Using MACE, the Young's modulus and bulk modulus were calculated at the MACE-MPA-0 level for 9 crystals that contain iridium, and the values are summarised in the following table.

```
crystal,Young's modulus (GPa),bulk modulus (GPa)
Pd3Ir (P2_1/m),204,198.24
Mn2Au3Ir3 (P-4m2),178,183.91
Ni3IrGe4 (P2_1/m),141,131.05
Co2Ir (C2/m),341,244.62
Rh3IrSb4Se4 (R3),164,121.20
TiIrSi2 (Pmc2_1),108,165.65
PdIr3Si8 (Cmmm),77,177.14
ZrIr3 (Cu3Au type),410,272.95
Pd3Ir3Si2Ge (P-6),185,215.51
```

At 410 GPa, the Young's modulus of ZrIr3 is the highest in the set. The lowest value, 77 GPa, belongs to PdIr3Si8. In general, the bulk modulus tends to be higher where the Young's modulus is higher.

This tendency is not without exceptions. Rh3IrSb4Se4 has a higher Young's modulus than PdIr3Si8 (164 GPa against 77 GPa), yet its bulk modulus is lower (121.20 GPa against 177.14 GPa). Averaged over the 3 crystals that contain silicon, the Young's modulus is 123 GPa. For the other crystals the mean is 240 GPa.